Calculated band gap, density and lattice parameter a of crystals of space group P3m1

In this exercise we work with 9 crystals of space group P3m1, whose band gap, density and lattice parameter a were computed at the PBE+D3 level in SIESTA 5.4.2. The mean atomic mass is not a calculated result: it follows directly from the formula.

| crystal | band gap (eV) | density (g/cm³) | a (Å) | mean atomic mass (u) |
|---|---|---|---|---|
| CuAuIBr | 0.0 | 7.6 | 4.011 | 116.8 |
| MgHgSe2 | 0.6 | 5.8 | 4.306 | 95.7 |
| Ga2InSb2As | 0.0 | 5.4 | 4.379 | 95.5 |
| Ga4In2Sb4AsP | 0.0 | 5.2 | 4.352 | 91.8 |
| In3As2P | 0.0 | 5.2 | 4.294 | 87.5 |
| Zn5CdSeS5 | 1.5 | 4.5 | 3.881 | 56.5 |
| AlIn2N3 | 0.2 | 5.8 | 3.406 | 49.8 |
| Ca2AsCl | 2.0 | 2.7 | 4.348 | 47.6 |
| SrMg2CO | 0.0 | 3.5 | 3.763 | 32.8 |

If the rows are compared pairwise, the one with the higher mean atomic mass usually also has the higher density. Against the tendency, Ga4In2Sb4AsP combines a higher mean atomic mass than AlIn2N3 (91.8 u against 49.8 u) with a density that is lower (5.2 g/cm³ against 5.8 g/cm³).

Comparing Ga4In2Sb4AsP with AlIn2N3, we see that Ga4In2Sb4AsP has the heavier atoms and yet the lower density. This follows from the room they take up, 29.1 Å³ per atom against 14.2 Å³, because density is mean atomic mass over volume per atom. Reading down the column, CuAuIBr has the highest density, 7.6 g/cm³, and Ca2AsCl the lowest, 2.7 g/cm³.

Not all of the crystals here need be makeable, and calculations of this kind cannot settle that. Some exist only on paper.